Summary of density, mean nearest-neighbour distance and density of states near the Fermi level for crystals that contain iridium

Below are 13 crystals that contain iridium. Their density, mean nearest-neighbour distance and density of states near the Fermi level were calculated using r2SCAN+SOC as implemented in the unnamed code. Unlike the other columns, the mean atomic mass comes straight from the formula rather than from the calculations.

| crystal | structure | mean atomic mass (u) | density (g/cm³) | mean nearest-neighbour distance (Å) | DOS within 0.2 eV of the Fermi level (states/eV per atom) |
|---|---|---|---|---|---|
| In3Ir2 | P-3m1 | 145.8 | 12.445 | 2.727 | 0.58 |
| AlIrWMo | Pmmm | 124.7 | 13.966 | 2.636 | 0.44 |
| ZnGaCuIr | I-4m2 | 97.7 | 12.211 | 2.640 | 0.31 |
| SrIr2 | cubic Laves | 157.4 | 13.715 | 2.880 | 0.98 |
| Ga2CuIr | P4/mmm | 98.8 | 12.108 | 2.589 | 0.35 |
| CeIr5 | P6/mmm | 183.5 | 17.559 | 2.706 | 1.23 |
| RhIrWMo | Pmmm | 143.7 | 16.252 | 2.745 | 0.47 |
| Ba2IrO4 | I4/mmm | 75.8 | 8.169 | 2.215 | 0.44 |
| V2Ir3Ru3 | R-3m | 122.7 | 14.957 | 2.678 | 0.76 |
| BaNiIr2 | R3m | 145.1 | 10.678 | 2.619 | 0.99 |
| Al3Ir | P6_3/mmc | 68.3 | 7.425 | 2.509 | 0.21 |
| Ta6RhIr | Pm-3 | 172.6 | 16.910 | 2.642 | 0.39 |
| Pt3Ir | P4/mmm | 194.4 | 21.457 | 2.737 | 1.46 |

The density generally follows the mean atomic mass: where one is higher, the other is usually higher. One exception is In3Ir2, whose mean atomic mass of 145.8 u is higher than the 122.7 u of V2Ir3Ru3, whilst its density, 12.445 g/cm³, is lower than 14.957 g/cm³. The lower density of In3Ir2 comes from the room its atoms occupy, 19.5 Å³ per atom against 13.6 Å³ for V2Ir3Ru3, which outweighs their greater mass. A second case of this kind involves SrIr2 and RhIrWMo: with a mean atomic mass of 157.4 u against 143.7 u, SrIr2 has the higher mean atomic mass of the two, but a density of 13.715 g/cm³, which is lower than the 16.252 g/cm³ found for RhIrWMo. More room per atom explains it: SrIr2 has 19.1 Å³ and RhIrWMo only 14.7 Å³, so SrIr2 is less dense in spite of its heavier atoms. Pt3Ir has the highest density in the table (21.457 g/cm³), and Al3Ir the lowest density (7.425 g/cm³).